The mean nearest-neighbour distance and formation energy of 16 crystals that contain aluminium are shown below. They were computed with VASP 6.6.1 at the MS2 level. The mean atomic mass depends only on the formula. The calculations do not affect it.

| crystal | structure | mean atomic mass (u) | mean nearest-neighbour distance (Å) | formation energy (eV/atom) |
|---|---|---|---|---|
| MgAl | Fd-3m | 25.6 | 3.000 | 0.037 |
| GaAlN2 | R3m | 31.2 | 1.896 | −1.058 |
| V2AlC | P6_3/mmc | 35.2 | 2.190 | −0.514 |
| Al2Ni | antifluorite | 37.6 | 2.437 | −0.398 |
| MnAl | CsCl type | 41.0 | 2.531 | −0.255 |
| TiAl3Ni2 | P4/mmm | 41.0 | 2.528 | −0.580 |
| InAlN2 | R3m | 42.5 | 1.947 | −0.632 |
| LaAlO3 | cubic perovskite | 42.8 | 2.043 | −3.552 |
| LaAl6 | Pm-3m | 43.0 | 2.678 | 0.480 |
| ScAl2In3N6 | P31m | 44.0 | 1.985 | −0.716 |
| Al3SbAsP | Cm | 51.4 | 2.436 | −0.492 |
| Al2Rh | antifluorite | 52.3 | 2.523 | −0.612 |
| Al2Ag2SeS3 | C2 | 55.6 | 2.346 | −0.763 |
| AlInAsN | R3m | 57.7 | 2.128 | −0.447 |
| AlAgSeS | I2_12_12_1 | 61.5 | 2.367 | −0.718 |
| Al3Ga2Sb4As | Imm2 | 78.2 | 2.605 | −0.236 |

The table shows a tendency. The larger the mean nearest-neighbour distance, the higher the formation energy, in most cases. Al2Rh goes against this tendency when set beside AlInAsN. Its mean nearest-neighbour distance is larger (2.523 Å against 2.128 Å). Its formation energy is lower (−0.612 eV/atom against −0.447 eV/atom).